This table holds 8 potassium-doped crystals that contain fluorine. The gap between filled and empty levels, change in volume per atom and distance to the site's neighbours shown for each were calculated with r2SCAN in VASP.

| crystal | crystal structure | defect | gap between filled and empty levels (eV) | change in volume (%) | mean distance to neighbours (Å) |
|---|---|---|---|---|---|
| AgAuF4 | I4/mcm | K-doped, cell of 24 atoms | 1.20 | 3.4 | 2.636 |
| BaF2 | fluorite | K-doped, cell of 24 atoms | 0.00 | 0.0 | 2.754 |
| CsF | rock salt | K-doped, cell of 32 atoms | 6.10 | -1.8 | 2.812 |
| Rb2NaFeF6 | Fm-3m | K-doped, cell of 40 atoms | 2.72 | -0.7 | 2.946 |
| Sr3AlO4F | I4/mcm | K-doped, cell of 36 atoms | 0.00 | 1.6 | 2.960 |
| Rb2SnF6 | P-3m1 | K-doped, cell of 27 atoms | 6.39 | -1.5 | 2.990 |
| RbCdF3 | cubic perovskite | K-doped, cell of 40 atoms | 3.89 | -0.3 | 3.107 |
| RbCaF3 | cubic perovskite | K-doped, cell of 35 atoms | 7.35 | -0.3 | 3.132 |

A mean gap between filled and empty levels of 5.09 eV holds for the 4 crystals that contain rubidium, and one of 1.82 eV for all others. In most cases, the crystals whose change in volume per atom is larger are those whose gap between filled and empty levels is smaller. Among the exceptions I count K-doped RbCaF3 and K-doped CsF. Here the crystal with the larger change in volume per atom, K-doped RbCaF3 (-0.3 % against -1.8 %), has the larger gap between filled and empty levels (7.35 eV against 6.10 eV).